Comparing distance to the site's neighbours, change in volume per atom and substitution energy among mercury-doped crystals

For 15 mercury-doped crystals, we collect here the distance to the site's neighbours, change in volume per atom and substitution energy as calculated with PET-OMat-S+D3(BJ) using UPET.

```
crystal    crystal structure                                                                defect  mean distance to neighbours (Å)  change in volume (%)  substitution energy (eV)
LaAuO2              P6_3/mmc                                            Hg-doped, cell of 32 atoms                            2.473                 -0.55                      8.93
Sc3AlN4                 R-3m                                            Hg-doped, cell of 32 atoms                            2.303                  3.57                      6.92
LaGaO3                  R-3c                                            Hg-doped, cell of 30 atoms                            2.242                  5.25                      6.22
YAlN2                   R-3m                                            Hg-doped, cell of 28 atoms                            2.420                 -0.38                      6.06
ScAlIn2N4              P-42m                                            Hg-doped, cell of 32 atoms                            2.336                  3.33                      5.50
InAlN2                  P3m1                                            Hg-doped, cell of 36 atoms                            2.326                  2.91                      5.23
NaBr               rock salt                                            Hg-doped, cell of 32 atoms                            3.102                  2.55                      3.42
Al2GaInP4                 Pm                                            Hg-doped, cell of 32 atoms                            2.496                 -0.09                      1.28
Ga3InSe3S               P3m1                                            Hg-doped, cell of 32 atoms                            2.593                 -0.69                      1.15
GaIn2AsP2                 Cm                                            Hg-doped, cell of 36 atoms                            2.564                 -0.15                      1.06
GaIn3Se3S               P3m1  Hg-doped, −1.6% biaxial strain in the (0001) plane, cell of 32 atoms                            2.699                 -0.32                      1.04
InSe                P6_3/mmc                                            Hg-doped, cell of 32 atoms                            2.728                 -0.30                      0.91
Ag3Br2Cl               P-3m1                                            Hg-doped, cell of 24 atoms                            2.970                  1.75                      0.48
AlSb                    Pa-3                                            Hg-doped, cell of 32 atoms                            2.812                  0.64                      0.35
RbAu               CsCl type                                            Hg-doped, cell of 32 atoms                            3.663                  1.01                     -0.12
```

At one end of the range sits Hg-doped RbAu, with a distance to the site's neighbours of 3.663 Å. At the other end is Hg-doped LaGaO3, with 2.242 Å. Looking down the table, the crystals with a larger distance to the site's neighbours mostly show a lower substitution energy. Not every crystal follows this pattern. Compare Hg-doped NaBr and Hg-doped GaIn3Se3S, whose distance to the site's neighbours values are 3.102 Å and 2.699 Å, respectively. Although the distance to the site's neighbours of Hg-doped NaBr is larger, its substitution energy (3.42 eV) is higher than that of Hg-doped GaIn3Se3S (1.04 eV). We see a further exception when comparing Hg-doped LaAuO2 with Hg-doped InAlN2. The distance to the site's neighbours is larger for Hg-doped LaAuO2 than for Hg-doped InAlN2 (2.473 Å and 2.326 Å), whereas the substitution energy of Hg-doped LaAuO2, 8.93 eV, is higher than the 5.23 eV of Hg-doped InAlN2. Compare Hg-doped LaAuO2 (distance to the site's neighbours 2.473 Å, substitution energy 8.93 eV) with Hg-doped Al2GaInP4 (distance to the site's neighbours 2.496 Å, substitution energy 1.28 eV): nearly equal in distance to the site's neighbours, yet clearly apart in substitution energy. On average, the distance to the site's neighbours comes to 2.346 Å for the 4 crystals that contain nitrogen and to 2.758 Å for the others. Here the defects carry no charge, and their energies assume that atoms are exchanged with the pure elements.